The surface energy and mean nearest-neighbour distance given below for 8 films with (100) faces come from calculations with MACE-MPA-0 in MACE.

```json
[
  {"crystal": "FeCo2WP2(100)", "crystal structure": "Pmn2_1", "film": "7.2 Å", "surface energy (J/m²)": 2.1, "mean nearest-neighbour distance (Å)": 2.25},
  {"crystal": "ZnSiO3(100)", "crystal structure": "C2/m", "film": "17.8 Å", "surface energy (J/m²)": 1.4, "mean nearest-neighbour distance (Å)": 1.81},
  {"crystal": "CoNi2Si6(100)", "crystal structure": "Immm", "film": "7.5 Å", "surface energy (J/m²)": 1.3, "mean nearest-neighbour distance (Å)": 2.31},
  {"crystal": "MgCu2O3(100)", "crystal structure": "Pmmn", "film": "8.0 Å", "surface energy (J/m²)": 0.8, "mean nearest-neighbour distance (Å)": 1.91},
  {"crystal": "VO2(100)", "crystal structure": "P4_2/mnm", "film": "11.5 Å", "surface energy (J/m²)": 0.8, "mean nearest-neighbour distance (Å)": 1.87},
  {"crystal": "SnSiO4(100)", "crystal structure": "Pmn2_1", "film": "5.9 Å", "surface energy (J/m²)": 0.6, "mean nearest-neighbour distance (Å)": 1.78},
  {"crystal": "GaIn2As3(100)", "crystal structure": "Imm2", "film": "8.4 Å", "surface energy (J/m²)": 0.5, "mean nearest-neighbour distance (Å)": 2.54},
  {"crystal": "Zn3SeS2(100)", "crystal structure": "Imm2", "film": "3.9 Å", "surface energy (J/m²)": 0.3, "mean nearest-neighbour distance (Å)": 2.30}
]
```

The mean nearest-neighbour distance does not follow the surface energy in any evident way here. Of all the crystals listed, FeCo2WP2(100) has the highest surface energy (2.1 J/m²) and Zn3SeS2(100) the lowest (0.3 J/m²).